### Results for crystals with the rock-salt structure: lattice parameter a, elastic constant C44 and longitudinal speed of sound

Below are lattice parameter a, elastic constant C44 and longitudinal speed of sound for 7 crystals with the rock-salt structure, as obtained from calculations with MACE-MPA-0 in MACE. The mean atomic mass is not a calculated result. It follows from the chemical formula.

```
crystal   a (Å)  mean atomic mass (u)  C44 (GPa)  longitudinal speed of sound (km/s)
CeS      5.6971                    86      24.91                                 4.6
HgS      5.5929                   116      22.65                                 3.3
YN       4.9155                    51     127.32                                 7.4
EuS      5.8573                    92      28.31                                 4.1
EuSe     6.1224                   115      21.89                                 3.6
LaP      6.0574                    85      39.80                                 5.1
NaH      4.8615                    12      18.73                                 5.7
```

Crystals with a higher longitudinal speed of sound tend to have a lower mean atomic mass. YN and NaH do not follow this tendency. YN has the higher longitudinal speed of sound (7.4 km/s against 5.7 km/s), but its mean atomic mass is higher (51 u against 12 u). Of the crystals listed, 3 contain sulfur. Their mean longitudinal speed of sound is 4.0 km/s, against 5.5 km/s for the others. Of all entries, YN shows the highest longitudinal speed of sound (7.4 km/s) and HgS the lowest (3.3 km/s).